The density of states near the Fermi level and distance to the site's neighbours shown in the table for 15 point defects in crystals that contain tellurium are not measured but computed, using PBEsol as implemented in VASP.

```
crystal     crystal structure                      defect  DOS within 0.4 eV of the Fermi level (states/eV per atom)  mean distance to neighbours (Å)
GaIn2Te2Se               P3m1  Cd-doped, cell of 24 atoms                                                       0.38                            2.932
ZnAu2SnTe4              I-42m  Al-doped, cell of 32 atoms                                                       0.25                            2.664
GaIn2Te3                P-3m1   I-doped, cell of 24 atoms                                                       0.43                            3.218
Hg2TeS                    R3m  As-doped, cell of 28 atoms                                                       0.18                            2.552
NiTeSe                   P3m1   S-doped, cell of 27 atoms                                                       0.48                            2.244
MnTe2                    Pa-3   V-doped, cell of 24 atoms                                                       0.84                            2.690
CuBiTeO                P4/nmm  Mn-doped, cell of 32 atoms                                                       0.17                            2.762
ZnSnTeSe                  R3m  Bi-doped, cell of 28 atoms                                                       0.27                            3.027
WMoTe4                      –             6.25% As, sheet                                                       0.31                            2.547
In2TeSe                  R-3m   S-doped, cell of 28 atoms                                                       0.47                            2.856
ReMoTe2S2                Imm2                    12.5% As                                                       0.35                            2.630
PtTe                NiAs type  Sb-doped, cell of 32 atoms                                                       0.50                            2.963
GaInTe2                  R-3m  Pb-doped, cell of 28 atoms                                                       0.39                            3.132
ZrTiTe4                     –             16.7% Nb, sheet                                                       0.50                            2.794
PdTeSe                   P3m1   C-doped, cell of 27 atoms                                                       0.44                            2.049
```

I-doped GaIn2Te3 stands out with a distance to the site's neighbours of 3.218 Å, the largest in the table, while the distance to the site's neighbours of C-doped PdTeSe, at 2.049 Å, is the smallest. Knowing the density of states near the Fermi level of a crystal in this table tells us little about its distance to the site's neighbours, since the two are not related in any evident way.